## Maximum zone-centre phonon frequency without LO shift, transverse speed of sound and elastic constant C44 of crystals of space group I4mm from calculation

We calculated the maximum zone-centre phonon frequency without LO shift, transverse speed of sound and elastic constant C44 of 18 crystals of space group I4mm with SevenNet-l3i5 in SevenNet 0.13.0, and the table collects the results. Whether every crystal listed here can actually be made is not settled by these calculations, and some are purely hypothetical.

```
crystal         max. phonon at Γ, no LO shift (cm⁻¹)  transverse speed of sound (km/s)  C44 (GPa)
SnPbTeO2                                      461.19                               1.4         10
NbVMo                                         192.88                               1.8         22
VWGe                                          222.63                               1.9         59
Zr4Ti4CdAg3                                   212.66                               2.0         40
Zr4Ti4Ag3Au                                   220.23                               2.0         38
TaWGe                                         193.58                               2.1         96
TaNb3In2Ge4Sb2                                274.75                               2.1         34
TaNb3Zn2Ge4Sb2                                296.20                               2.4         38
TiWGe                                         251.35                               2.6         81
BaSrIrO4                                      582.80                               2.6         39
Al3NiRu                                       410.81                               2.6         45
TaNb3Ge4Sb2As2                                299.05                               2.7         71
CoNiRu                                        346.53                               3.0        158
Sr3FeWO7                                      715.44                               3.1         50
NaLaTiO4                                      665.66                               3.4         56
TaNbCrC3                                      764.98                               4.0        101
TaNbVC3                                       762.02                               4.2        111
TiTaNbC3                                      720.01                               4.4        134
```

The transverse speed of sound and the elastic constant C44 tend to rise together: a higher transverse speed of sound usually means a higher elastic constant C44. TaNb3Zn2Ge4Sb2 and VWGe go against this tendency: TaNb3Zn2Ge4Sb2 has the higher transverse speed of sound (2.4 km/s against 1.9 km/s), yet its elastic constant C44, 38 GPa, is lower than that of VWGe, 59 GPa. The 3 crystals that contain carbon have a mean elastic constant C44 of 115 GPa, the others one of 56 GPa. The elastic constant C44 ranges from 10 GPa for SnPbTeO2 to 158 GPa for CoNiRu.